Listed here are 17 point defects in crystals that contain oxygen with their distance to the site's neighbours and change in volume per atom. The values come from calculations with MACE-MPA-0, run in MACE.

```
crystal    crystal structure                                              defect  mean distance to neighbours (Å)  change in volume (%)
GaFeSb2O6                 R3                          Sn-doped, cell of 30 atoms                           2.1204                 -4.58
Zn2SiO4                I-42d                           B-doped, cell of 28 atoms                           1.5065                 -2.90
Ag2BiO3                   Pc                          Pd-doped, cell of 24 atoms                           2.0276                 -1.24
SrTaNO2                 C2/m                           Y-doped, cell of 40 atoms                           2.8242                 -0.91
MgZn2O3               Cmc2_1                          Ni-doped, cell of 24 atoms                           1.9942                 -0.41
KNbO3                   Amm2                          Sn-doped, cell of 40 atoms                           2.1057                 -0.22
AlGaIn2O6              P-6m2                          Sn-doped, cell of 30 atoms                           2.1343                  0.23
CdO              zinc blende                                             6.25% Y                           2.1716                  0.55
BaTi2As2O             P4/mmm                           F-doped, cell of 24 atoms                           2.1396                  0.70
SnO2                I4_1/amd                          Nb-doped, cell of 30 atoms                           2.0295                  0.77
ReO3                  P6_322  16.7% Nb, +1.5% biaxial strain in the (0001) plane                           2.0072                  0.96
SiGeO4                  Cmmm                           B-doped, cell of 24 atoms                           1.9871                  1.69
HfVO4                 Pmn2_1                          Sb-doped, cell of 24 atoms                           2.0166                  2.40
ScTaO4                  P2/c                           Y-doped, cell of 24 atoms                           2.2606                  2.57
AlInCu2O4               R-3m                          Zn-doped, cell of 32 atoms                           2.1839                  2.72
SiO2                  P6_322                          Fe-doped, cell of 36 atoms                           1.8665                  5.14
Si2N2O                Cmc2_1                                              25% Sb                           2.4484                  5.43
```

In this set the change in volume per atom is largest for Si2N2O with 25% Sb (5.43 %) and smallest for Sn-doped GaFeSb2O6 (-4.58 %). Sorting the table by distance to the site's neighbours does not bring the changes in volume per atom into any clear order.